**Density, formation energy and lattice parameter a for a set of crystals of space group P3m1 that contain tellurium**

Below are calculated values of the density, formation energy and lattice parameter a for 12 crystals of space group P3m1 that contain tellurium. The method is rVV10, and the program is the unnamed code. Unlike the other columns, the mean atomic mass comes from the formula alone.

\begin{tabular}{lrrrr}
\hline
crystal & density (g/cm³) & mean atomic mass (u) & formation energy (eV/atom) & a (Å) \\
\hline
Zr3Te2Se4 & 5.601 & 93.86 & -1.1546 & 3.88 \\
HfTiTe2Se2 & 6.534 & 106.58 & -0.9284 & 3.80 \\
In8TeSe6S & 5.165 & 97.00 & -0.4615 & 4.13 \\
YGa3GeTe7 & 5.841 & 105.33 & -0.3735 & 4.20 \\
ScGa3GeTe7 & 5.809 & 101.66 & -0.3433 & 4.15 \\
WMo3Te4Se4 & 7.532 & 108.16 & -0.3255 & 3.47 \\
VWTe3S & 7.408 & 108.27 & -0.2720 & 3.51 \\
W4Te5S3 & 8.761 & 122.46 & -0.2576 & 3.44 \\
W2Sn2TeSe3S4 & 6.614 & 91.49 & -0.2388 & 3.53 \\
Sn3Te2Se4 & 5.911 & 103.02 & -0.2046 & 4.02 \\
Re3WTe4S4 & 8.725 & 115.09 & -0.1132 & 3.36 \\
WSnTe4 & 7.427 & 135.49 & 0.1595 & 3.91 \\
\hline
\end{tabular}

The lattice parameter a and the density tend to move in opposite directions. Where the lattice parameter a is larger, the density is mostly lower. YGa3GeTe7 does not fit the pattern when set beside Zr3Te2Se4. Its lattice parameter a is larger (4.20 Å against 3.88 Å). Its density is higher (5.841 g/cm³ against 5.601 g/cm³). WSnTe4 and HfTiTe2Se2 also depart from the trend. With 3.91 Å, WSnTe4 has a larger lattice parameter a than HfTiTe2Se2, which has 3.80 Å. The density of WSnTe4 (7.427 g/cm³) is still higher than the density of HfTiTe2Se2 (6.534 g/cm³). At the top of the range in lattice parameter a stands YGa3GeTe7, with 4.20 Å. At the bottom stands Re3WTe4S4, with 3.36 Å. For Zr3Te2Se4 and WSnTe4, the lattice parameter a is nearly the same, 3.88 Å against 3.91 Å. The density differs clearly, 5.601 g/cm³ against 7.427 g/cm³. If only the 6 crystals that contain tungsten are counted, the mean lattice parameter a is 3.54 Å. The other crystals give a mean of 4.03 Å.